Films that contain gallium and their calculated ionisation energy and band gap

Listed below are the ionisation energy and band gap of 9 films that contain gallium. The numbers come from calculations with LDA as the method and CP2K 2026.2 as the code. Structural relaxation was not part of these runs. It had been done before, with PBEsol.

```
crystal           crystal structure    film  ionisation energy (eV)  band gap (eV)
GaHO2(010)                     Pnma   7.4 Å                    7.01           2.49
GaAlN2(11-20)                  P3m1   9.4 Å                    6.12           2.35
Al2Ga2SiO8(001)                C2/m  14.9 Å                    7.01           1.70
AlGaPN(11-20)                  P3m1   7.0 Å                    5.41           1.21
AlGa2As2P(11-20)               P3m1   7.9 Å                    5.29           1.04
ScGaN2(10-10)                  R-3m   5.4 Å                    3.88           0.94
Ga3AlAs4(11-20)                 R3m  10.0 Å                    5.07           0.70
GaInCu2O4(11-20)              P-3m1   6.3 Å                    5.28           0.46
GaSb(10-10)                wurtzite  14.9 Å                    4.56           0.37
```

In most pairs of crystals, the one with the higher ionisation energy also has the larger band gap. Compare GaInCu2O4(11-20) with ScGaN2(10-10): although GaInCu2O4(11-20) has the higher ionisation energy, 5.28 eV as opposed to 3.88 eV, its band gap (0.46 eV) is smaller than that of ScGaN2(10-10) (0.94 eV). A mean ionisation energy of 6.43 eV is found for the 3 crystals that contain oxygen, compared with 5.05 eV for all others.